The table below lists the shear modulus, bulk modulus and mean nearest-neighbour distance of 16 crystals of space group C222, calculated with PET-OMAD-S in UPET 0.3.1.

| crystal | shear modulus (GPa) | bulk modulus (GPa) | mean nearest-neighbour distance (Å) |
|---|---|---|---|
| In4Cu2AsPSe4 | 23.02 | 59 | 2.48 |
| Zn6Te4SeS | 25.26 | 55 | 2.50 |
| Mg3Ag5 | 27.39 | 79 | 2.83 |
| ZnCd3P8 | 27.93 | 53 | 2.32 |
| Zr3TiO8 | 36.21 | 180 | 2.01 |
| TiTaSiC3 | 67.24 | 193 | 1.96 |
| Hf2TiSi6 | 83.96 | 135 | 2.59 |
| ZrTiV2Si8 | 107.66 | 148 | 2.51 |
| HfNb2Si6 | 109.97 | 153 | 2.59 |
| ZrTa2MoSi8 | 112.71 | 166 | 2.55 |
| HfV2Si6 | 115.60 | 160 | 2.50 |
| HfMo2Si6 | 119.34 | 176 | 2.54 |
| TiV2Si6 | 121.59 | 161 | 2.48 |
| Ta2MoSi6 | 125.31 | 184 | 2.55 |
| Ta2WSi6 | 128.69 | 190 | 2.55 |
| Nb8C3N3 | 133.45 | 253 | 2.15 |

Knowing the mean nearest-neighbour distance of a crystal in this set tells us little about its bulk modulus. Compare In4Cu2AsPSe4 (mean nearest-neighbour distance 2.48 Å, bulk modulus 59 GPa) with HfV2Si6 (mean nearest-neighbour distance 2.50 Å, bulk modulus 160 GPa). The mean nearest-neighbour distance nearly agrees, while the bulk modulus does not.

Calculations of this kind do not show whether all of these crystals can be made, and some of them exist only on paper.